The elastic constant C11, elastic constant C44 and volume per atom in this table come from PBEsol calculations in GPAW and cover 11 crystals that contain thallium.

```
crystal                     C11 (GPa)  C44 (GPa)  volume per atom (Å³)
TlPbBr3 (cubic perovskite)         56       1.53                  39.4
TlPbI3 (cubic perovskite)          47       1.62                  46.8
InTlI2 (P4/mmm)                    39       8.42                  34.8
TlAs (zinc blende)                 64      28.08                  30.1
Tl3Br2Cl (P-6m2)                   23      12.99                  33.6
TlBiO3 (cubic perovskite)         216      47.76                  15.2
Ca2LiTl (Heusler)                  46      30.80                  27.6
LiTlGe (P6_3mc)                    76      18.55                  21.6
AlTlSe2 (I4/mcm)                   51      15.49                  25.2
LiTl (Fd-3m)                       29      15.56                  21.2
InTlBi2 (P4/mmm)                   58      13.63                  29.1
```

Volume per atom ranges from 15.2 Å³ for TlBiO3 up to 46.8 Å³ for TlPbI3. As a rule, the higher the elastic constant C44, the smaller the volume per atom, although the trend is not strict. One exception is TlAs: its elastic constant C44 is higher than that of AlTlSe2 (28.08 GPa against 15.49 GPa), yet its volume per atom is larger (30.1 Å³ against 25.2 Å³). Ca2LiTl and LiTl likewise do not fit. Of the two, Ca2LiTl has the higher elastic constant C44, 30.80 GPa as opposed to 15.56 GPa, yet I get a volume per atom of 27.6 Å³ for Ca2LiTl, which is larger than the 21.2 Å³ of LiTl. Averaged over the 3 crystals that contain lithium, the volume per atom is 23.5 Å³, against 31.8 Å³ for the rest.